This table lists mean nearest-neighbour distance and band gap for 8 crystals of space group P2_1/m that contain sulfur. All values were calculated with rev-vdW-DF2 in Quantum ESPRESSO.

| crystal | mean nearest-neighbour distance (Å) | band gap (eV) |
|---|---|---|
| Ge4Te2SeS | 2.665 | 0.378 |
| Sn2SeS3 | 2.608 | 0.750 |
| PbCSNCl | 1.934 | 2.763 |
| Sn3S2 | 2.708 | 0.000 |
| BaCSNCl | 2.006 | 3.953 |
| HfS2 | 2.560 | 1.028 |
| Pb3SO6 | 1.883 | 2.815 |
| AgCSN | 1.606 | 1.880 |

Crystals with a larger mean nearest-neighbour distance mostly have a smaller band gap. BaCSNCl and AgCSN are one exception to this. The mean nearest-neighbour distance of BaCSNCl is larger (2.006 Å against 1.606 Å). Its band gap is larger (3.953 eV against 1.880 eV). The mean nearest-neighbour distance ranges from 1.606 Å for AgCSN to 2.708 Å for Sn3S2.